**Transverse speed of sound, density and bulk modulus of crystals of four elements**

Calculated transverse speed of sound, density and bulk modulus for 15 crystals of four elements (rigid-ion Morse, LAMMPS).

| crystal | transverse speed of sound (km/s) | density (g/cm³) | bulk modulus (GPa) |
|---|---|---|---|
| Sc2SiGeO7 (Cm) | 4.33 | 3.767 | 162 |
| Mg3NiSi2O8 (Pmc2_1) | 4.19 | 3.566 | 126 |
| SrCaSn2O6 (Imm2) | 3.79 | 5.920 | 158 |
| MgZrTiO5 (Cmc2_1) | 4.32 | 3.971 | 161 |
| Mg2Zr3TiO10 (Cm) | 4.15 | 4.139 | 161 |
| TiSiGe2O8 (Pmmn) | 5.38 | 5.144 | 272 |
| CaMgGe4O10 (P1) | 3.92 | 4.748 | 140 |
| Mg2Ti3SnO10 (Cm) | 4.26 | 4.084 | 160 |
| SrCaZr2O6 (Imm2) | 4.24 | 4.948 | 174 |
| Zr2SiSnO8 (Cmm2) | 4.76 | 5.544 | 255 |
| Zr2TiSiO8 (Cmmm) | 5.04 | 4.840 | 266 |
| SiGeSn2O8 (P2_1) | 4.62 | 6.232 | 248 |
| BaCaZr2O6 (Amm2) | 4.21 | 5.240 | 150 |
| Mg2ZrSiO6 (R3) | 4.22 | 4.163 | 158 |
| BaSrZr2O6 (Fm-3m) | 4.23 | 5.731 | 181 |

- The transverse speed of sound broadly follows the bulk modulus: a higher bulk modulus usually comes with a higher transverse speed of sound.
- SrCaSn2O6 goes against this: its bulk modulus is higher than that of Mg3NiSi2O8 (158 GPa against 126 GPa), yet its transverse speed of sound of 3.79 km/s is lower than the 4.19 km/s of Mg3NiSi2O8.
- TiSiGe2O8 has the highest transverse speed of sound, at 5.38 km/s. SrCaSn2O6 has the lowest, at 3.79 km/s.
- The 7 crystals that contain silicon have a mean transverse speed of sound of 4.65 km/s, the others one of 4.14 km/s.